With HSEsol in VASP, the band gaps were calculated for 9 crystals of space group P4/nmm. The results are listed in the table. Before these calculations, the structures had been relaxed with r2SCAN+rVV10. The mean atomic mass is fixed by the formula. It is not obtained from the calculations.

```
crystal,band gap (eV),mean atomic mass (u)
PbIF,2.47,118
Cd2TeSe,0.00,108
SnSe,0.37,99
CdPbO2,2.25,88
SnS,0.56,75
CdSnO2,1.38,66
CdGeO2,2.06,54
CdCuO2,0.00,52
GeO,1.42,44
```

Consider CdGeO2 2.06 eV, CdSnO2 1.38 eV, CdPbO2 2.25 eV. One element is replaced by the next one down its group. The band gap does not change in one direction. The band gap and the mean atomic mass are not related in any clear way here.